Crystals that contain arsenic: calculated formation energy, elastic constant C33, density and elastic constant C11

The table lists the formation energy, elastic constant C33, density and elastic constant C11 of 11 crystals that contain arsenic, calculated with PBE in the unnamed plane-wave code.

```
crystal,structure,formation energy (eV/atom),C33 (GPa),density (g/cm³),C11 (GPa)
LiZnFe2As2,P4mm,-0.26,179.4,6.4,180
AlGa2AsP2,P3m1,-0.46,151.2,3.9,143
Al2SbAs,R3m,-0.29,115.1,3.9,105
AlIn3As2P2,R3m,-0.30,113.9,4.6,105
GaIn3As2P2,R3m,-0.26,112.4,4.9,102
In5AsP4,R3m,-0.24,110.1,4.7,103
CaLiAs,P-62m,-1.06,107.3,3.2,82
Al2Ga2Sb3As,R3m,-0.19,99.8,4.6,90
Ge3Sn3As8,R3,0.15,77.9,5.3,60
Sn3As4,P6_3/m,0.15,58.5,4.6,41
K6BiAs,P4/mmm,-0.31,15.8,2.8,26
```

A general tendency is seen: as the elastic constant C11 becomes higher, the elastic constant C33 mostly becomes higher too. An exception is seen for In5AsP4 and GaIn3As2P2: In5AsP4 has the higher elastic constant C11 of the two (103 GPa against 102 GPa), yet its elastic constant C33 is lower (110.1 GPa against 112.4 GPa). At the ends of the range of the elastic constant C11 stand LiZnFe2As2 (180 GPa) and K6BiAs (26 GPa).